Calculations with PBEsol in GPAW 26.7.0 give the density of states near the Fermi level, surface energy and work function of 9 films that contain tungsten, collected in the table below.

| crystal | crystal structure | film | DOS within 0.2 eV of the Fermi level (states/eV per atom) | surface energy (J/m²) | work function (eV) |
|---|---|---|---|---|---|
| ZrWN2(11-20) | P-6m2 | 5.5 Å | 0.22 | 1.012 | 3.2 |
| ZrWC(11-20) | P3m1 | 4.7 Å | 0.62 | 2.852 | 3.4 |
| AlWN2(11-20) | P3m1 | 7.4 Å | 0.18 | 1.509 | 3.7 |
| WMo2(10-10) | CdI2 type | 7.7 Å | 0.88 | 3.467 | 4.3 |
| VWCN(11-20) | R3m | 7.5 Å | 0.63 | 2.551 | 4.3 |
| TaWSi2Ge2(010) | Amm2 | 7.0 Å | 0.69 | 2.202 | 4.4 |
| TaW2Si4Ge2(010) | Cm | 4.6 Å | 0.59 | 2.150 | 4.6 |
| W5Mo2(110) | C2/m | 12.9 Å | 0.69 | 3.699 | 4.6 |
| VW(010) | Cmmm | 8.8 Å | 0.90 | 3.159 | 4.9 |

Looking at surface energy alone, W5Mo2(110) leads with 3.699 J/m², and ZrWN2(11-20) trails with 1.012 J/m². Where the density of states near the Fermi level is higher, the surface energy is mostly higher too. TaWSi2Ge2(010) and ZrWC(11-20) go against this tendency. TaWSi2Ge2(010) has the higher density of states near the Fermi level (0.69 states/eV per atom against 0.62 states/eV per atom), yet its surface energy is lower than that of ZrWC(11-20): 2.202 J/m² compared with 2.852 J/m². Split the table in two. The 3 crystals that contain nitrogen average 1.691 J/m² in surface energy, the remainder 2.921 J/m².